## Calculated mean nearest-neighbour distance, maximum zone-centre phonon frequency without LO shift and formation energy of crystals that contain silicon

Below you will find 10 crystals that contain silicon. Their mean nearest-neighbour distance, maximum zone-centre phonon frequency without LO shift and formation energy were computed with PBEsol in VASP 6.6.1.

| crystal | structure | mean nearest-neighbour distance (Å) | max. phonon at Γ, no LO shift (cm⁻¹) | formation energy (eV/atom) |
|---|---|---|---|---|
| Ta2Si3Ge | P4mm | 2.6856 | 345.79 | -0.435 |
| SiC3 | P3m1 | 1.6407 | 1103.90 | 0.434 |
| Mg2SiGeO6 | C2/m | 1.8776 | 768.15 | -2.435 |
| GeSiC2 | P6_3mc | 1.9047 | 882.09 | 0.054 |
| Pd2SiGe | P2_1 | 2.4800 | 329.67 | -0.433 |
| SnSiO4 | I4_1/amd | 1.7133 | 983.15 | -2.192 |
| Si2GeSnO8 | I-4m2 | 1.6969 | 1046.39 | -2.058 |
| ZrTiSi2 | Pmn2_1 | 2.5248 | 435.37 | -0.921 |
| Sr3SiO | Pm-3m | 2.7044 | 288.61 | -1.374 |
| ZrNiRuSi2 | I-4m2 | 2.4331 | 522.01 | -0.841 |

The maximum zone-centre phonon frequency without LO shift ranges from 288.61 cm⁻¹ for Sr3SiO up to 1103.90 cm⁻¹ for SiC3. Crystals with a higher maximum zone-centre phonon frequency without LO shift tend to have a smaller mean nearest-neighbour distance, though not in every case. An example that breaks the pattern: Ta2Si3Ge (maximum zone-centre phonon frequency without LO shift 345.79 cm⁻¹, mean nearest-neighbour distance 2.6856 Å) and Pd2SiGe (maximum zone-centre phonon frequency without LO shift 329.67 cm⁻¹, mean nearest-neighbour distance 2.4800 Å). Although the maximum zone-centre phonon frequency without LO shift of Ta2Si3Ge is higher, its mean nearest-neighbour distance is larger.